The table lists the band gap and mean nearest-neighbour distance of 15 crystals that contain fluorine, calculated with PBE in Quantum ESPRESSO. The mean atomic mass is not a result of the calculations. It follows from the formula.

| crystal | structure | mean atomic mass (u) | band gap (eV) | mean nearest-neighbour distance (Å) |
|---|---|---|---|---|
| Li4ClF3 | Pm-3m | 15.0 | 7.35 | 2.2234 |
| SrF2 | Pnma | 41.9 | 6.99 | 2.4842 |
| Sr3PbF8 | Cmmm | 51.8 | 5.21 | 2.5391 |
| MgZnF4 | I4_1/amd | 27.6 | 4.35 | 2.1746 |
| Mg3PbF8 | Pm-3m | 36.0 | 4.19 | 2.2654 |
| YHF2 | P4/mmm | 32.0 | 4.05 | 2.1627 |
| Cd3PbF8 | Pm-3m | 58.0 | 2.73 | 2.4131 |
| NaAuF4 | I4/mcm | 49.3 | 2.07 | 2.0560 |
| Cs3SF | Pm-3m | 90.0 | 1.97 | 3.0943 |
| CsAgF2 | P4/mmm | 69.7 | 1.55 | 2.7801 |
| MnTlF3 | cubic perovskite | 63.3 | 1.23 | 2.3286 |
| Na2YAuF6 | Fm-3m | 44.6 | 0.79 | 2.4075 |
| SnAsF | half-Heusler | 70.9 | 0.00 | 2.6975 |
| InHClF | Pmmm | 42.6 | 0.00 | 2.1089 |
| GaH2F | P4/mmm | 22.7 | 0.00 | 1.7859 |

Where the mean atomic mass is higher, the mean nearest-neighbour distance is usually larger too. NaAuF4 has a higher mean atomic mass than Li4ClF3, 49.3 u against 15.0 u, but a smaller mean nearest-neighbour distance, 2.0560 Å against 2.2234 Å. This runs against the trend. MnTlF3 and SrF2 also depart from the trend. The mean atomic mass of MnTlF3 is higher, 63.3 u compared with 41.9 u, but its mean nearest-neighbour distance of 2.3286 Å is smaller than the 2.4842 Å of SrF2.